## Computed effective electron mass and minimum direct gap of crystals that contain yttrium

Scope: 8 crystals that contain yttrium. Quantities: effective electron mass and minimum direct gap. All were calculated with LDA (VWN) in FLEUR MaX-R8.1. The input structures had already been relaxed using r2SCAN.

```json
[
  {"crystal": "LaLuYScO6 (R3)", "electron mass (mₑ)": 0.571, "minimum direct gap (eV)": 3.810},
  {"crystal": "LaYMgO4 (I4mm)", "electron mass (mₑ)": 0.541, "minimum direct gap (eV)": 2.761},
  {"crystal": "Na2LaYO4 (C2/m)", "electron mass (mₑ)": 0.450, "minimum direct gap (eV)": 3.999},
  {"crystal": "YAlO3 (cubic perovskite)", "electron mass (mₑ)": 0.447, "minimum direct gap (eV)": 3.385},
  {"crystal": "Y2ScInN4 (Cm)", "electron mass (mₑ)": 0.368, "minimum direct gap (eV)": 1.249},
  {"crystal": "YScGaN3 (Imm2)", "electron mass (mₑ)": 0.349, "minimum direct gap (eV)": 1.511},
  {"crystal": "Y2ScGaN4 (Cm)", "electron mass (mₑ)": 0.306, "minimum direct gap (eV)": 1.229},
  {"crystal": "Y6ScInN8 (R-3m)", "electron mass (mₑ)": 0.275, "minimum direct gap (eV)": 0.789}
]
```

The effective electron mass of LaLuYScO6 is the largest in the set (0.571 mₑ). The effective electron mass of Y6ScInN8 is the smallest (0.275 mₑ). In most cases, a larger effective electron mass goes with a larger minimum direct gap. An exception: LaLuYScO6 has a larger effective electron mass than Na2LaYO4 (0.571 mₑ, 0.450 mₑ), but a smaller minimum direct gap (3.810 eV, 3.999 eV). The 4 crystals that contain oxygen have a mean effective electron mass of 0.502 mₑ. The others average 0.325 mₑ.